# Calculated Debye temperature, Poisson's ratio and mean nearest-neighbour distance of crystals of space group Imm2

I ran r2SCAN calculations in the unnamed plane-wave code for 21 crystals of space group Imm2, and the table below gives the Debye temperature, Poisson's ratio and mean nearest-neighbour distance that came out of them.

| crystal | elastic Debye temperature (K) | Poisson's ratio | mean nearest-neighbour distance (Å) |
|---|---|---|---|
| TaVN2 | 739 | 0.206 | 2.12 |
| TaNbN2 | 700 | 0.201 | 2.22 |
| CuSi2P3 | 555 | 0.249 | 2.24 |
| Ga2InN3 | 526 | 0.283 | 1.98 |
| SiGe | 476 | 0.201 | 2.39 |
| SiGe3Sn2 | 324 | 0.215 | 2.49 |
| AlGaBSb3 | 318 | 0.238 | 2.51 |
| NaLi2Lu3Rh3Sb3 | 299 | 0.284 | 2.82 |
| AlInBSb3 | 275 | 0.266 | 2.55 |
| BaSrCa2Sb2O | 251 | 0.231 | 2.80 |
| Cu2SiTe3 | 246 | 0.296 | 2.54 |
| AlIn2Sb3 | 229 | 0.271 | 2.73 |
| Cu2GeTe3 | 228 | 0.302 | 2.57 |
| GaIn2Sb3 | 221 | 0.266 | 2.72 |
| ZnHg2S3 | 203 | 0.360 | 2.41 |
| LiIn2BiSeS | 186 | 0.304 | 2.60 |
| ZnHg2Te3 | 159 | 0.329 | 2.71 |
| Hg3SeS2 | 152 | 0.383 | 2.58 |
| ZrAu7Pt | 133 | 0.442 | 2.81 |
| ScAu7Pt | 132 | 0.445 | 2.82 |
| In2AuSb3 | 113 | 0.423 | 2.73 |

The mean Poisson's ratio is 0.437 for the 3 crystals that contain gold and 0.271 for all the others. The Poisson's ratio tends to move opposite to the Debye temperature, in the sense that crystals whose Debye temperature is higher mostly have a lower Poisson's ratio. An example that does not follow the pattern is Ga2InN3, whose Debye temperature of 526 K exceeds the 251 K of BaSrCa2Sb2O, while the Poisson's ratio of Ga2InN3 (0.283) is higher than that of BaSrCa2Sb2O (0.231).